We report the distance to the site's neighbours, density of states near the Fermi level, substitution energy and change in volume per atom of 16 point defects in crystals that contain bismuth, calculated at the PBEsol level with VASP.

```
crystal    crystal structure                      defect  mean distance to neighbours (Å)  DOS within 0.4 eV of the Fermi level (states/eV per atom)  substitution energy (eV)  change in volume (%)
Nb6BiSb                 Pm-3  In-doped, cell of 32 atoms                            2.952                                                       0.91                       1.4                 0.289
AgBiTe2                 R-3m   P-doped, cell of 28 atoms                            2.763                                                       0.31                       0.9                -2.095
La2BiO2               I4/mmm  Pb-doped, cell of 25 atoms                            3.895                                                       0.21                       0.7                 0.623
PtBiSb                    R3  Pb-doped, cell of 24 atoms                            2.801                                                       0.34                       0.7                 0.683
CsBi2            cubic Laves  Ge-doped, cell of 24 atoms                            3.251                                                       0.47                       0.7                -1.790
PtBiTe                 P2_13  Br-doped, cell of 24 atoms                            2.841                                                       0.44                       0.4                 0.085
Mg4GaBi                 R-3m  Zn-doped, cell of 24 atoms                            3.049                                                       0.18                       0.4                -1.178
BaSrBi6               P4/mmm  Ca-doped, cell of 32 atoms                            3.477                                                       0.54                       0.3                -1.060
Bi2Se               I4_1/amd  Te-doped, cell of 24 atoms                            3.099                                                       0.34                       0.2                 1.131
CaHgBi          half-Heusler  Mg-doped, cell of 24 atoms                            3.120                                                       0.52                       0.2                 0.154
LiBi                  P4/mmm  Sn-doped, cell of 32 atoms                            3.173                                                       0.33                       0.1                -0.708
Ni2BiAs                P-6m2  Pb-doped, cell of 32 atoms                            2.623                                                       0.60                       0.1                -0.288
NdBi2BrO4             P4/mmm  Pb-doped, cell of 32 atoms                            2.405                                                       0.61                      -0.1                 0.091
PtBi2                   P31m  Sn-doped, cell of 27 atoms                            2.733                                                       0.42                      -0.2                -0.435
ZnSiBiAs                 R3m   P-doped, cell of 28 atoms                            2.316                                                       0.08                      -0.2                -0.825
Al2Bi2Te3               R-3m  Br-doped, cell of 28 atoms                            2.755                                                       0.26                      -0.6                 0.678
```

In this set, the density of states near the Fermi level spans 0.08 states/eV per atom (P-doped ZnSiBiAs) to 0.91 states/eV per atom (In-doped Nb6BiSb). In this table, the density of states near the Fermi level and the substitution energy show no clear relation.

Energies are given for neutral defects, where atoms are exchanged with the pure elements.